Bulk modulus, formation energy, mean nearest-neighbour distance and minimum optical phonon frequency computed for a set of crystals that contain gallium

This table collects calculated bulk modulus, formation energy, mean nearest-neighbour distance and minimum optical phonon frequency for 11 crystals that contain gallium, obtained with r2SCAN+rVV10 in the unnamed code.

```
crystal     structure  bulk modulus (GPa)  formation energy (eV/atom)  mean nearest-neighbour distance (Å)  min. optical phonon at Γ (cm⁻¹)
GaInSb2          P3m1               49.29                     -0.1656                                 2.70                             32.8
GaIn3Se3S        P3m1               29.23                     -0.6663                                 2.57                             18.7
GaInSe2        P6_3mc               29.31                     -0.6371                                 2.55                             17.6
Ga3InTeSe3       P3m1               29.19                     -0.5752                                 2.53                             17.7
GaIn3Se3S          Pm               29.25                     -0.6705                                 2.52                             46.0
Ga2TeSe        P6_3mc               28.78                     -0.5130                                 2.50                             17.3
Ga2CCl2         P-3m1               54.85                     -0.3635                                 2.30                             69.4
Ga2CuS4         P-3m1               44.81                     -0.6806                                 2.27                             36.8
YGaInN3          P3m1              190.72                     -0.6836                                 2.27                             77.6
AlGaPN           P3m1              116.98                     -0.5090                                 2.03                            116.8
ScAlGa2O6       P-6m2              203.02                     -2.6790                                 1.95                             59.4
```

The highest minimum optical phonon frequency in the table belongs to AlGaPN, at 116.8 cm⁻¹, and the lowest to Ga2TeSe, at 17.3 cm⁻¹. A higher bulk modulus mostly goes with a higher minimum optical phonon frequency in this table. GaInSb2 has a higher bulk modulus than GaIn3Se3S (Pm), 49.29 GPa against 29.25 GPa. Its minimum optical phonon frequency is nevertheless lower, 32.8 cm⁻¹ against 46.0 cm⁻¹. The 5 crystals that contain selenium have a mean minimum optical phonon frequency of 23.5 cm⁻¹. The others have a mean minimum optical phonon frequency of 65.5 cm⁻¹.